The table gives calculated elastic constant C12, transverse speed of sound and elastic constant C33 for 6 crystals of space group P-3m1 that contain ruthenium. The calculations were done in SevenNet at the SevenNet-l3i5 level.

```
crystal   C12 (GPa)  transverse speed of sound (km/s)  C33 (GPa)
IrRu            271                              2.40      510.1
NiRu5           224                              2.63      442.2
Co3Ni2Ru        187                              2.85      387.3
PdRu            184                              2.26      326.4
Al3Ni2Ru        147                              2.72      267.1
Co2RuSi6        145                              2.06      228.5
```

Here the elastic constant C33 and the elastic constant C12 put the crystals in the same order, without a single exception. Of all the crystals in the table, IrRu has the highest elastic constant C12 (271 GPa) and Co2RuSi6 the lowest (145 GPa).